**Results for layer spacing, energy above the bulk and mean nearest-neighbour distance of sheets that contain zinc**

The table below lists the layer spacing, energy above the bulk and mean nearest-neighbour distance of 7 sheets that contain zinc. All values were calculated with PET-OMAD-S+D3(BJ) using UPET.

```
crystal       form  layer spacing (Å)  energy above the bulk (J/m²)  mean nearest-neighbour distance (Å)
ZnCl2     2 layers               5.24                           0.3                               2.2609
MgZnCl4   2 layers               5.70                           0.3                               2.4468
Zn2NCl    3 layers               6.34                           0.5                               2.0260
ZnGa2S4   2 layers              11.83                           0.4                               2.2596
Zn2PBr    2 layers               6.54                           0.5                               2.3352
Zn2AsBr   3 layers               6.56                           0.4                               2.4115
ZnBi2Se4  2 layers              12.27                           0.7                               2.7382
```

Crystals with a larger layer spacing tend to have a higher energy above the bulk as well. The tendency does not hold for ZnGa2S4 and Zn2NCl. Here ZnGa2S4 has the larger layer spacing (11.83 Å, against 6.34 Å for Zn2NCl), but its energy above the bulk, 0.4 J/m², is lower than the 0.5 J/m² found for Zn2NCl. The largest layer spacing in the table is found for ZnBi2Se4 (12.27 Å), and the smallest layer spacing for ZnCl2 (5.24 Å).